**Crystals that contain indium: mean nearest-neighbour distance and density of states near the Fermi level**

Each row gives one of 13 crystals that contain indium. The columns hold the mean nearest-neighbour distance and density of states near the Fermi level, as calculated with PBE in VASP.

```
crystal    structure  mean nearest-neighbour distance (Å)  DOS within 0.2 eV of the Fermi level (states/eV per atom)
In2Au         I4/mmm                               3.0306                                                       0.40
AlIn2SbN2       Imm2                               2.1866                                                       0.23
InB2P3          P3m1                               2.0612                                                       0.23
In5As2N3       I-4m2                               2.3209                                                       0.16
In2CdSnO6      P-6m2                               2.1013                                                       0.10
Lu6InAu         Pm-3                               3.0400                                                       1.12
InAuSeS          R3m                               2.7493                                                       0.49
VInHg2As4        I-4                               2.4946                                                       0.29
In2Cu3Sn2       C2/m                               2.7467                                                       0.40
AgInTe2          R3m                               2.8003                                                       0.19
InCuAu          Cmcm                               2.7655                                                       0.28
InAlSb2         Pmm2                               2.9528                                                       0.42
In2SbAs         C222                               2.9190                                                       0.42
```

Of all entries, Lu6InAu shows the highest density of states near the Fermi level (1.12 states/eV per atom). The lowest density of states near the Fermi level belongs to In2CdSnO6 (0.10 states/eV per atom). In this table, the mean nearest-neighbour distance tends to be larger where the density of states near the Fermi level is higher. Compare VInHg2As4 with AgInTe2. The density of states near the Fermi level of VInHg2As4 is higher, at 0.29 states/eV per atom versus 0.19 states/eV per atom. Its mean nearest-neighbour distance, at 2.4946 Å versus 2.8003 Å, is smaller all the same. The 4 crystals that contain gold have a mean density of states near the Fermi level of 0.57 states/eV per atom. The others have a mean of 0.27 states/eV per atom.